Comparing maximum shift of a host atom and defect formation energy in point defects in crystals that contain nitrogen

The table below lists the maximum shift of a host atom and defect formation energy of 11 point defects in crystals that contain nitrogen. All values were calculated with SevenNet-0 in SevenNet 0.13.0.

```
crystal    crystal structure                                      defect  max. shift of a host atom (Å)  defect formation energy (eV)
WMoN2               P6_3/mmc          Mo-on-W antisite, cell of 32 atoms                           0.02                        -0.466
ZnIn6GeN8               P3m1   N vacancy (site 2 of 4), cell of 31 atoms                           0.08                         1.486
Ti3CN2                  Immm  Ti vacancy (site 2 of 2), cell of 29 atoms                           0.10                         4.772
YScAlN3                 P3m1                Al vacancy, cell of 23 atoms                           0.17                         7.096
AlGaIn2N4               P3m1         In-on-Ga antisite, cell of 32 atoms                           0.18                         1.089
In4AsP2N                 R3m           P-on-N antisite, cell of 32 atoms                           0.31                        -1.647
Ti4C3N                 Pm-3m            C interstitial, cell of 33 atoms                           0.37                         3.031
YSc2Ga2N5               R-3m            H interstitial, cell of 31 atoms                           0.37                         0.487
TaMoN2                 P-3m1            N interstitial, cell of 37 atoms                           0.55                         1.224
NbMoN2                 P-6m2            C interstitial, cell of 37 atoms                           0.63                         1.493
BN               zinc blende            B interstitial, cell of 33 atoms                           0.70                         5.711
```

The defect formation energy spans a range from -1.647 eV for the P-on-N antisite in In4AsP2N up to 7.096 eV for the Al vacancy in YScAlN3. These are the lowest and highest values in the table. Sorting the crystals by defect formation energy does not bring any order into the maximum shift of a host atom. In this table, the two properties are not clearly related.

Looking only at the defect formation energy, we could hardly tell the N vacancy in ZnIn6GeN8 (1.486 eV) from the C interstitial in NbMoN2 (1.493 eV). Their maximum shift of a host atom, however, is clearly different, with 0.08 Å for the N vacancy in ZnIn6GeN8 and 0.63 Å for the C interstitial in NbMoN2. The 3 crystals that contain indium have a mean defect formation energy of 0.309 eV, while the rest have a mean of 2.919 eV.